Data on minimum direct gaps for crystals that contain indium

Using GPAW with PBE0@PBE, we calculated the minimum direct gaps of 11 crystals that contain indium, and the results are collected in the table. Relaxation of the structures had been done with r2SCAN ahead of these runs. Mean atomic mass is not a calculated result but follows from the chemical formula.

<table>
<tr><th>crystal</th><th>structure</th><th>mean atomic mass (u)</th><th>minimum direct gap (eV)</th></tr>
<tr><td>Zn2Al3InO8</td><td>R-3m</td><td>32.5</td><td>5.4</td></tr>
<tr><td>KNa2InF6</td><td>Fm-3m</td><td>31.4</td><td>7.6</td></tr>
<tr><td>InAlSb2</td><td>P3m1</td><td>96.3</td><td>1.6</td></tr>
<tr><td>Cs2InAgCl6</td><td>Fm-3m</td><td>70.1</td><td>3.2</td></tr>
<tr><td>AlGaIn2P4</td><td>Cm</td><td>56.3</td><td>2.7</td></tr>
<tr><td>Al2InSb3</td><td>Imm2</td><td>89.0</td><td>2.0</td></tr>
<tr><td>In2O3</td><td>P3_121</td><td>55.5</td><td>2.1</td></tr>
<tr><td>Al3InP4</td><td>Pm</td><td>40.0</td><td>3.2</td></tr>
<tr><td>ZnAlInO4</td><td>Imma</td><td>38.7</td><td>4.5</td></tr>
<tr><td>InF3</td><td>R-3c</td><td>43.0</td><td>7.2</td></tr>
<tr><td>KInS2</td><td>R-3m</td><td>54.5</td><td>3.7</td></tr>
</table>

At 7.6 eV, the minimum direct gap of KNa2InF6 is the largest listed. InAlSb2 sits at the other end with 1.6 eV. Minimum direct gap and mean atomic mass tend to move in opposite directions here: where the minimum direct gap is larger, the mean atomic mass is usually lower. Consider Cs2InAgCl6 and In2O3. Although the minimum direct gap of Cs2InAgCl6 is larger (3.2 eV against 2.1 eV), its mean atomic mass is higher: 70.1 u against 55.5 u.